Using PBEsol as implemented in VASP, we computed the extinction coefficients at 193 nm of 15 crystals that contain oxygen. The table below summarizes these values. Unlike the other columns, the mean atomic mass comes from the formula rather than from the calculations.

```
crystal           extinction coefficient at 193 nm  mean atomic mass (u)
Li3NbO4 (I-43m)                               1.02                  22.2
VInO3 (R3c)                                   1.37                  42.8
Ta2O5 (C2/m)                                  1.26                  63.1
AlCuO2 (R3m)                                  0.36                  30.6
Ba3CdO4 (Amm2)                                0.89                  73.5
LaLu4Y3O12 (Pm)                               1.07                  64.9
La2CuO4 (I4/mmm)                              1.17                  57.9
VAuO3 (R-3)                                   1.21                  59.2
LaSeO (Cmce)                                  1.59                  78.0
SrSnO3 (Imma)                                 0.75                  50.9
InGaZnO4 (R3m)                                0.63                  44.8
LuYO3 (Pnma)                                  1.13                  62.4
ZnCuO2 (P3m1)                                 0.58                  40.2
Zn2GeO4 (I-42d)                               0.48                  38.2
PdPb3O4 (I4/mmm)                              2.11                  99.0
```

There is a broad tendency for the mean atomic mass to be higher in crystals whose extinction coefficient at 193 nm is higher. An exception is VInO3: its extinction coefficient at 193 nm is higher than that of Ba3CdO4 (1.37 against 0.89), yet its mean atomic mass is lower (42.8 u against 73.5 u). Averaged over the 3 crystals that contain zinc, the extinction coefficient at 193 nm is 0.56, compared with 1.16 for the remaining ones.